Crystals that contain arsenic: longitudinal speed of sound and volume per atom

So what's in the table: 14 crystals that contain arsenic, with longitudinal speed of sound and volume per atom for each, worked out using PET-MAD-S 1.6 in UPET.

| crystal | structure | longitudinal speed of sound (km/s) | volume per atom (Å³) |
|---|---|---|---|
| Ta3NbAs3P | C2 | 5.2 | 16.982 |
| Ga2SbAsN2 | P3m1 | 4.5 | 17.310 |
| NbMoAs4 | Cm | 5.5 | 17.793 |
| Ca3Ag3As2P | P-62m | 4.6 | 20.878 |
| In2BAsP2 | Cm | 5.2 | 20.907 |
| Al2Ga4As3P3 | P1 | 5.6 | 21.574 |
| AlAs | wurtzite | 5.8 | 22.946 |
| In2CuAsS2 | I-4m2 | 4.4 | 23.476 |
| Al2In4As5P | P3m1 | 4.6 | 26.067 |
| Ga6Sb4AsP | Cm | 4.4 | 26.217 |
| In4AsP3 | Cm | 4.5 | 26.380 |
| In3AsP2 | Imm2 | 4.4 | 26.590 |
| In3As2P | Imm2 | 4.2 | 27.482 |
| In10SbAs6P3 | P1 | 4.1 | 28.157 |

Crystals with a larger volume per atom mostly have a lower longitudinal speed of sound. AlAs and Ga2SbAsN2 don't follow the trend. The volume per atom of AlAs is 22.946 Å³, that of Ga2SbAsN2 17.310 Å³, yet AlAs has the higher longitudinal speed of sound: 5.8 km/s against 4.5 km/s.

Compare Al2Ga4As3P3 with Ta3NbAs3P as well: Al2Ga4As3P3 has a larger volume per atom, 21.574 Å³ against 16.982 Å³, and still its longitudinal speed of sound of 5.6 km/s is higher than the 5.2 km/s we get for Ta3NbAs3P. In10SbAs6P3 has the largest volume per atom here, 28.157 Å³. At the other end is Ta3NbAs3P, with 16.982 Å³.